Formation energy, volume per atom and density of crystals of space group I4/mmm

We report the formation energy, volume per atom and density of 18 crystals of space group I4/mmm. The values were obtained from SevenNet-l3i5 calculations in SevenNet. The mean atomic mass in the table is not a result of the calculations. It follows directly from the chemical formula.

| crystal | formation energy (eV/atom) | volume per atom (Å³) | density (g/cm³) | mean atomic mass (u) |
|---|---|---|---|---|
| Zr2HfO6 | -3.3391 | 11.224 | 7.51 | 50.77 |
| Ba2ZrO4 | -3.0519 | 17.549 | 5.81 | 61.41 |
| Ba3Sc2O6 | -3.0439 | 17.318 | 5.21 | 54.35 |
| SrLi2Nb2O7 | -2.6069 | 12.382 | 4.46 | 33.28 |
| Sc2AlN3 | -1.6044 | 10.661 | 4.13 | 26.49 |
| In2TeO2 | -0.9729 | 17.356 | 7.45 | 77.85 |
| ZrCo2Si2 | -0.8275 | 13.577 | 6.49 | 53.05 |
| Y2ScBN4 | -0.7218 | 12.531 | 4.80 | 36.20 |
| TiSn2N2O | -0.6284 | 13.746 | 6.63 | 54.88 |
| ZrAu2 | -0.5803 | 19.304 | 13.91 | 161.72 |
| Ni2IrSi6 | -0.4249 | 14.125 | 6.25 | 53.12 |
| CaCu2Ge2 | -0.3790 | 17.672 | 5.87 | 62.49 |
| Ti2Co | -0.3725 | 14.500 | 5.90 | 51.56 |
| LiAu3 | -0.3594 | 17.027 | 14.58 | 149.46 |
| MnAu2 | -0.1371 | 17.041 | 14.58 | 149.63 |
| MgIn3 | -0.0301 | 25.757 | 5.94 | 92.19 |
| Ni2Cu3 | 0.0094 | 11.325 | 9.03 | 61.60 |
| Sr5Ca3 | 0.0143 | 49.846 | 2.33 | 69.79 |

On the whole, the volume per atom and the mean atomic mass rise together, with a larger volume per atom mostly matching a higher mean atomic mass. Ti2Co and Ni2Cu3 run against this tendency. Ti2Co has the larger volume per atom of the two (14.500 Å³ against 11.325 Å³), yet its mean atomic mass is lower (51.56 u against 61.60 u). Of all crystals listed, Sr5Ca3 has the largest volume per atom (49.846 Å³), while Sc2AlN3 has the smallest volume per atom (10.661 Å³).

The calculations say nothing about whether each of these crystals can be made. Several exist only on paper.